## Calculated Young's modulus, lattice parameter a, Poisson's ratio and elastic constant C12 of crystals of space group P-3m1 that contain sulfur

The table lists the Young's modulus, lattice parameter a, Poisson's ratio and elastic constant C12 of 18 crystals of space group P-3m1 that contain sulfur, calculated with PET-OMat-S in UPET 0.3.1.

<table>
<tr><th>crystal</th><th>Young's modulus (GPa)</th><th>a (Å)</th><th>Poisson's ratio</th><th>C12 (GPa)</th></tr>
<tr><td>MnZnS2</td><td>42.81</td><td>3.648</td><td>0.41</td><td>65.5</td></tr>
<tr><td>LiIrS2</td><td>99.38</td><td>3.643</td><td>0.28</td><td>63.9</td></tr>
<tr><td>Nb2AlAsS4</td><td>98.52</td><td>3.292</td><td>0.31</td><td>58.3</td></tr>
<tr><td>Nb2InAsS4</td><td>65.22</td><td>3.324</td><td>0.35</td><td>57.0</td></tr>
<tr><td>Nb2GaAsS4</td><td>42.87</td><td>3.308</td><td>0.40</td><td>54.5</td></tr>
<tr><td>Cd2SnS3</td><td>69.32</td><td>3.982</td><td>0.32</td><td>44.4</td></tr>
<tr><td>Ba2MgS3</td><td>51.28</td><td>4.280</td><td>0.32</td><td>42.8</td></tr>
<tr><td>MgCd2Se2S</td><td>86.33</td><td>3.954</td><td>0.28</td><td>42.6</td></tr>
<tr><td>SrAg2S2</td><td>58.91</td><td>4.315</td><td>0.32</td><td>40.7</td></tr>
<tr><td>Sr2MgS3</td><td>74.87</td><td>4.096</td><td>0.27</td><td>39.1</td></tr>
<tr><td>Mg2SnS3</td><td>98.32</td><td>3.826</td><td>0.24</td><td>37.9</td></tr>
<tr><td>MgPb2S3</td><td>75.59</td><td>4.024</td><td>0.28</td><td>36.1</td></tr>
<tr><td>MgSn2Se2S</td><td>66.89</td><td>4.094</td><td>0.30</td><td>35.1</td></tr>
<tr><td>Sn3SeS2</td><td>62.32</td><td>4.184</td><td>0.30</td><td>31.6</td></tr>
<tr><td>MgPb2Se2S</td><td>66.71</td><td>4.150</td><td>0.28</td><td>31.0</td></tr>
<tr><td>SnPb2S3</td><td>68.46</td><td>4.208</td><td>0.29</td><td>30.7</td></tr>
<tr><td>Sn2PbSe2S</td><td>60.50</td><td>4.268</td><td>0.29</td><td>28.0</td></tr>
<tr><td>Ge3SeS2</td><td>85.51</td><td>3.900</td><td>0.25</td><td>27.9</td></tr>
</table>

For most crystals in the table, a higher Young's modulus corresponds to a lower Poisson's ratio. This does not hold for Nb2AlAsS4 and MgPb2Se2S: Nb2AlAsS4 has the higher Young's modulus of the two, 98.52 GPa compared with 66.71 GPa, while its Poisson's ratio of 0.31 is higher than the 0.28 of MgPb2Se2S. The same kind of exception occurs for Cd2SnS3 and Sn2PbSe2S. Although Cd2SnS3 has the higher Young's modulus of the two (69.32 GPa against 60.50 GPa), its Poisson's ratio is higher: 0.32 against 0.29. Although Nb2AlAsS4 and Mg2SnS3 are close in Young's modulus, at 98.52 GPa and 98.32 GPa, their Poisson's ratio values of 0.31 and 0.24 are clearly different. The Young's modulus does not change monotonically along Nb2AlAsS4 98.52 GPa, Nb2GaAsS4 42.87 GPa, Nb2InAsS4 65.22 GPa, although only one element is replaced by the members of its group. The Young's modulus is highest for LiIrS2 (99.38 GPa) and lowest for MnZnS2 (42.81 GPa).